# Exercise: band gap, effective hole mass and effective electron mass of sheets that contain gallium

The table lists 6 sheets that contain gallium together with their band gap, effective hole mass and effective electron mass. All values were calculated with PBE in GPAW 26.7.0. All crystal structures had been optimized with PBEsol before the calculations.

| crystal | band gap (eV) | hole mass (mₑ) | electron mass (mₑ) |
|---|---|---|---|
| Al2GaIn3Se6 | 2.0 | 2.716 | 0.20 |
| AlGa2In3Se6 | 1.9 | 2.621 | 0.18 |
| Ga3As3H2 | 0.8 | 0.141 | 0.10 |
| Ga3H2N3 | 1.0 | 1.404 | 0.51 |
| Ga3P3H2 | 1.4 | 0.229 | 0.14 |
| GaIn2Sb3S9 | 1.1 | 0.532 | 0.19 |

The largest effective electron mass in the table belongs to Ga3H2N3, at 0.51 mₑ. The smallest belongs to Ga3As3H2, at 0.10 mₑ. A tendency appears when we sort by the effective electron mass. As the effective electron mass becomes larger, the effective hole mass mostly becomes larger. An example against the trend is Ga3H2N3 compared with Al2GaIn3Se6. With 0.51 mₑ against 0.20 mₑ, Ga3H2N3 has the larger effective electron mass. Its effective hole mass, however, is smaller: 1.404 mₑ against 2.716 mₑ.